A table of computed band gap, effective electron mass, effective hole mass and mean nearest-neighbour distance for crystals of space group I-4

Using PBEsol in VASP, we computed the band gap, effective electron mass, effective hole mass and mean nearest-neighbour distance of 16 crystals of space group I-4. The table summarizes these results. Measured band gaps are usually larger than those from PBEsol.

```json
[
  {"crystal": "AlInHgTe4", "band gap (eV)": 0.945, "electron mass (mₑ)": 0.096, "hole mass (mₑ)": 0.19, "mean nearest-neighbour distance (Å)": 2.691},
  {"crystal": "AlGaAg2Te4", "band gap (eV)": 0.650, "electron mass (mₑ)": 0.071, "hole mass (mₑ)": 0.16, "mean nearest-neighbour distance (Å)": 2.662},
  {"crystal": "In5AsP4", "band gap (eV)": 0.371, "electron mass (mₑ)": 0.030, "hole mass (mₑ)": 0.08, "mean nearest-neighbour distance (Å)": 2.554},
  {"crystal": "InTlTeS4", "band gap (eV)": 0.992, "electron mass (mₑ)": 0.355, "hole mass (mₑ)": 1.94, "mean nearest-neighbour distance (Å)": 2.533},
  {"crystal": "ZnGaInSe4", "band gap (eV)": 1.113, "electron mass (mₑ)": 0.106, "hole mass (mₑ)": 0.24, "mean nearest-neighbour distance (Å)": 2.458},
  {"crystal": "Ga2HgSe4", "band gap (eV)": 0.916, "electron mass (mₑ)": 0.101, "hole mass (mₑ)": 0.21, "mean nearest-neighbour distance (Å)": 2.457},
  {"crystal": "Li2AlInSe4", "band gap (eV)": 2.161, "electron mass (mₑ)": 0.250, "hole mass (mₑ)": 0.53, "mean nearest-neighbour distance (Å)": 2.455},
  {"crystal": "Al2CuAuSe4", "band gap (eV)": 0.537, "electron mass (mₑ)": 0.080, "hole mass (mₑ)": 0.26, "mean nearest-neighbour distance (Å)": 2.425},
  {"crystal": "MgCdSi2P4", "band gap (eV)": 1.334, "electron mass (mₑ)": 0.409, "hole mass (mₑ)": 0.35, "mean nearest-neighbour distance (Å)": 2.323},
  {"crystal": "MgZnGaCuS4", "band gap (eV)": 1.484, "electron mass (mₑ)": 0.182, "hole mass (mₑ)": 0.55, "mean nearest-neighbour distance (Å)": 2.313},
  {"crystal": "ZnCuAgSiS4", "band gap (eV)": 1.110, "electron mass (mₑ)": 0.194, "hole mass (mₑ)": 0.46, "mean nearest-neighbour distance (Å)": 2.232},
  {"crystal": "Be2GeSnP4", "band gap (eV)": 0.762, "electron mass (mₑ)": 0.327, "hole mass (mₑ)": 0.24, "mean nearest-neighbour distance (Å)": 2.225},
  {"crystal": "BaCaZrHfO6", "band gap (eV)": 3.884, "electron mass (mₑ)": 0.936, "hole mass (mₑ)": 1.27, "mean nearest-neighbour distance (Å)": 2.178},
  {"crystal": "InPS4", "band gap (eV)": 2.272, "electron mass (mₑ)": 0.349, "hole mass (mₑ)": 0.78, "mean nearest-neighbour distance (Å)": 2.124},
  {"crystal": "YGaIn2N4", "band gap (eV)": 1.002, "electron mass (mₑ)": 0.220, "hole mass (mₑ)": 2.55, "mean nearest-neighbour distance (Å)": 2.053},
  {"crystal": "YV2BiO8", "band gap (eV)": 2.380, "electron mass (mₑ)": 2.166, "hole mass (mₑ)": 1.47, "mean nearest-neighbour distance (Å)": 1.836}
]
```

A larger band gap usually goes with a larger effective electron mass in this set. ZnGaInSe4 and Be2GeSnP4 form an exception. ZnGaInSe4 leads in band gap, with 1.113 eV against 0.762 eV. Its effective electron mass is smaller nonetheless, with 0.106 mₑ against 0.327 mₑ.

The trend likewise fails for MgZnGaCuS4 and InTlTeS4. With 1.484 eV against 0.992 eV, MgZnGaCuS4 has the larger band gap. The effective electron mass of MgZnGaCuS4 (0.182 mₑ) is still smaller than that of InTlTeS4 (0.355 mₑ). Among these crystals, the band gap is largest for BaCaZrHfO6 (3.884 eV). It is smallest for In5AsP4 (0.371 eV).